Table of outward shift of the neighbours and maximum shift of a host atom, germanium vacancies in crystals that contain germanium

Here are outward shift of the neighbours and maximum shift of a host atom of 17 germanium vacancies in crystals that contain germanium. Every number comes from a Tersoff calculation in LAMMPS.

| crystal | crystal structure | defect | mean outward shift of neighbours (Å) | max. shift of a host atom (Å) |
|---|---|---|---|---|
| Si5Ge3 | Pmm2 | Ge vacancy (site 3 of 3), cell of 31 atoms | 0.17 | 0.170 |
| Si3Ge5 | Cm | Ge vacancy (site 10 of 10), cell of 31 atoms | 0.09 | 0.117 |
| Si3Ge2 | R3m | Ge vacancy (next to 1 Ge and 3 Si), cell of 29 atoms | −0.63 | 2.509 |
| Si5Ge | C2/m | Ge vacancy, cell of 23 atoms | 0.13 | 0.805 |
| SiGe | Imm2 | Ge vacancy (next to 2 Ge and 2 Si), cell of 29 atoms | −0.17 | 0.608 |
| Si3Ge7 | Imm2 | Ge vacancy (site 4 of 4), cell of 29 atoms | 0.12 | 0.215 |
| SiGe2 | Imm2 | Ge vacancy (next to 4 Ge), cell of 29 atoms | 0.13 | 0.143 |
| SiGe7 | P3m1 | Ge vacancy (site 2 of 7), cell of 31 atoms | 0.09 | 0.112 |
| SiGe4 | I-4m2 | Ge vacancy (site 1 of 5), cell of 49 atoms | 0.21 | 0.208 |
| Si2Ge | C2/m | Ge vacancy (next to 3 Ge and 1 Si), cell of 71 atoms | 0.11 | 0.227 |
| Si5Ge2 | R3m | Ge vacancy (site 2 of 4), cell of 41 atoms | −0.66 | 2.560 |
| SiGe11 | Cm | Ge vacancy (site 2 of 11), cell of 23 atoms | 0.09 | 0.109 |
| SiGe5 | Imm2 | Ge vacancy (next to 4 Ge), cell of 29 atoms | 0.12 | 0.130 |
| SiGe3 | P3m1 | Ge vacancy (site 6 of 9), cell of 47 atoms | 0.10 | 0.192 |
| Si9Ge | I-4m2 | Ge vacancy, cell of 49 atoms | −0.47 | 0.577 |
| Ge | P4_32_12 | Ge vacancy (site 1 of 2), cell of 23 atoms | 0.46 | 0.911 |
| Si3Ge | R3 | Ge vacancy (site 2 of 3), cell of 23 atoms | 0.21 | 0.241 |

There is no discernible trend of maximum shift of a host atom with outward shift of the neighbours among these entries. The largest maximum shift of a host atom in the table belongs to the Ge vacancy in Si5Ge2 (2.560 Å), the smallest to the Ge vacancy in SiGe11 (0.109 Å).